### Results for chlorine-doped crystals: maximum gap near the Fermi level and substitution energy

The values in the table come from PBEsol calculations in GPAW and give the maximum gap near the Fermi level and substitution energy of 11 chlorine-doped crystals.

| crystal | crystal structure | defect | max. gap near the Fermi level (eV) | substitution energy (eV) |
|---|---|---|---|---|
| Al2O3 | R-3c | Cl-doped, cell of 40 atoms | 5.34 | 9.01 |
| ZrTi3O8 | Cm | Cl-doped, cell of 36 atoms | 2.51 | 2.97 |
| MgZnO2 | C2/m | Cl-doped, cell of 32 atoms | 1.95 | 4.76 |
| Zn4Be2Se3S3 | Cm | Cl-doped, cell of 36 atoms | 1.80 | 1.77 |
| Ca4Te3Se | Pm-3m | Cl-doped, cell of 32 atoms | 1.59 | 0.16 |
| ScIn2Cu3O6 | C2/m | Cl-doped, cell of 36 atoms | 0.84 | 2.84 |
| GeSb2Te3Se | – | Cl-doped, sheet, cell of 28 atoms | 0.68 | -0.41 |
| ZnCd3TeSe3 | P3m1 | Cl-doped, cell of 32 atoms | 0.57 | 0.40 |
| GeSnO4 | Cmmm | Cl-doped, cell of 24 atoms | 0.37 | 3.29 |
| InSb3Te6 | – | Cl-doped, sheet, cell of 20 atoms | 0.29 | -0.65 |
| Cd3HgTe4 | P-43m | Cl-doped, cell of 32 atoms | 0.27 | 0.14 |

The maximum gap near the Fermi level and the substitution energy largely go together: a larger maximum gap near the Fermi level usually comes with a higher substitution energy. Cl-doped Ca4Te3Se and Cl-doped GeSnO4 go against this tendency: Cl-doped Ca4Te3Se has the larger maximum gap near the Fermi level (1.59 eV against 0.37 eV), yet its substitution energy is lower (0.16 eV against 3.29 eV). The defects are neutral, and their energies refer to atoms exchanged with the pure elements.